This table lists the density and volume per atom of 12 crystals that contain germanium. The values were calculated with PBE in the unnamed plane-wave code. Unlike the other values, the mean atomic mass is not a result of the calculations. It is taken from the formula.

| crystal | structure | density (g/cm³) | mean atomic mass (u) | volume per atom (Å³) |
|---|---|---|---|---|
| Ge3P4 | P6_3/m | 3.4 | 48.83 | 24.18 |
| TiGe | R-3m | 6.1 | 60.25 | 16.44 |
| KGe2 | P4/nmm | 3.6 | 61.45 | 28.00 |
| Zn2Ge3 | Pm-3m | 5.0 | 69.73 | 23.11 |
| Ge3As2 | R-3c | 5.3 | 73.55 | 22.94 |
| TaSi2Ge3 | P6/mmm | 4.5 | 75.83 | 27.73 |
| Ge2Se3 | R-3c | 5.3 | 76.43 | 24.02 |
| BaCaGe2 | P4/mmm | 4.7 | 80.67 | 28.55 |
| PdGe3 | P4mm | 7.4 | 81.08 | 18.20 |
| MoGe | P6/mmm | 8.0 | 84.29 | 17.55 |
| WGe | P4/mmm | 11.8 | 128.24 | 18.00 |
| WGe | Cmmm | 11.8 | 128.24 | 18.08 |

The density and the volume per atom seem to move in opposite directions. There may be exceptions to this. One exception can be seen when BaCaGe2 is compared with Ge3P4. BaCaGe2 has the higher density, 4.7 g/cm³ against 3.4 g/cm³. But its volume per atom is larger, 28.55 Å³ against 24.18 Å³. A larger volume per atom would make BaCaGe2 less dense. Its atoms, however, are heavier on average than those of Ge3P4. The values are 80.67 u and 48.83 u. Because density is mean atomic mass divided by volume per atom, BaCaGe2 ends up denser.